**Volume per atom and formation energy across crystals that contain tantalum**

We calculated the volume per atom and formation energy of 16 crystals that contain tantalum with PBE+D3(BJ), using the unnamed plane-wave code, and collected the results in the table below. Unlike the other columns, the mean atomic mass needs no calculation. The formula gives it.

```json
[
  {"crystal": "TaSbF8 (P2/m)", "volume per atom (Å³)": 15.5, "formation energy (eV/atom)": -2.70, "mean atomic mass (u)": 45},
  {"crystal": "Ta5NbSe3O9 (P31m)", "volume per atom (Å³)": 14.3, "formation energy (eV/atom)": -1.81, "mean atomic mass (u)": 77},
  {"crystal": "HfTaSeS3 (P3m1)", "volume per atom (Å³)": 20.6, "formation energy (eV/atom)": -1.32, "mean atomic mass (u)": 89},
  {"crystal": "ZrHfTaSe6 (Cm)", "volume per atom (Å³)": 23.0, "formation energy (eV/atom)": -1.14, "mean atomic mass (u)": 103},
  {"crystal": "Ta3VS8 (P3m1)", "volume per atom (Å³)": 17.9, "formation energy (eV/atom)": -1.13, "mean atomic mass (u)": 71},
  {"crystal": "Ta3WSeS7 (P3m1)", "volume per atom (Å³)": 18.5, "formation energy (eV/atom)": -1.07, "mean atomic mass (u)": 86},
  {"crystal": "TaS2 (rutile)", "volume per atom (Å³)": 19.8, "formation energy (eV/atom)": -1.01, "mean atomic mass (u)": 82},
  {"crystal": "TaSeS (C2)", "volume per atom (Å³)": 20.4, "formation energy (eV/atom)": -0.97, "mean atomic mass (u)": 97},
  {"crystal": "TaSbBr8 (P2/m)", "volume per atom (Å³)": 31.4, "formation energy (eV/atom)": -0.93, "mean atomic mass (u)": 94},
  {"crystal": "Ta3RuSeS7 (P3m1)", "volume per atom (Å³)": 18.1, "formation energy (eV/atom)": -0.92, "mean atomic mass (u)": 79},
  {"crystal": "ZrTaTe2Se2 (Cm)", "volume per atom (Å³)": 24.6, "formation energy (eV/atom)": -0.79, "mean atomic mass (u)": 114},
  {"crystal": "TaS2 (Pa-3)", "volume per atom (Å³)": 18.2, "formation energy (eV/atom)": -0.77, "mean atomic mass (u)": 82},
  {"crystal": "Ta2Mo2Te3S5 (Cm)", "volume per atom (Å³)": 20.3, "formation energy (eV/atom)": -0.77, "mean atomic mass (u)": 91},
  {"crystal": "Ta3VSe8 (C2/m)", "volume per atom (Å³)": 21.0, "formation energy (eV/atom)": -0.76, "mean atomic mass (u)": 102},
  {"crystal": "Li2TaNbP2Cl2 (P-6m2)", "volume per atom (Å³)": 16.3, "formation energy (eV/atom)": -0.69, "mean atomic mass (u)": 53},
  {"crystal": "Ta3VTe8 (P3m1)", "volume per atom (Å³)": 25.0, "formation energy (eV/atom)": -0.31, "mean atomic mass (u)": 135}
]
```

The range of volume per atom runs from 14.3 Å³ for Ta5NbSe3O9 up to 31.4 Å³ for TaSbBr8. As a rule, a larger volume per atom comes with a higher mean atomic mass here, with some exceptions. TaSbBr8 and ZrHfTaSe6 run the other way. The volume per atom of TaSbBr8, at 31.4 Å³, is larger than the 23.0 Å³ of ZrHfTaSe6, yet the mean atomic mass of TaSbBr8 is lower, at 94 u against 103 u. Here is a further case. Ta5NbSe3O9 has a volume per atom of 14.3 Å³ and a mean atomic mass of 77 u. Li2TaNbP2Cl2 has a larger volume per atom of 16.3 Å³, yet its mean atomic mass is lower, at 53 u. Averaged over the 3 crystals that contain tellurium, the volume per atom is 23.3 Å³. For the others it is 19.6 Å³.